We calculate the minimum direct gaps of 10 crystals of space group P4mm with HSEsol, using VASP, and collect the results in the table below. We use crystal structures that were previously relaxed with r2SCAN. The mean atomic mass is fixed by the formula and needs no calculation.

```
crystal      mean atomic mass (u)  minimum direct gap (eV)
ZnSn2Pb3Se6                 116.5                     0.52
Cd3Pb3Se4S2                 111.6                     1.19
Y2ScInN4                     49.2                     1.39
YScGa2N4                     41.2                     1.50
YScIn2N4                     52.4                     1.67
ScAl2InN4                    33.7                     1.84
BaTiPb2O6                    69.6                     2.14
Ti2SnPbO6                    51.8                     2.98
CaTiPb2O6                    59.8                     3.03
PbTiO3                       60.6                     3.87
```

We find no clear connection between the mean atomic mass and the minimum direct gap of these crystals. Separating the 4 crystals that contain oxygen from the rest gives mean values of minimum direct gap of 3.00 eV and 1.35 eV, respectively.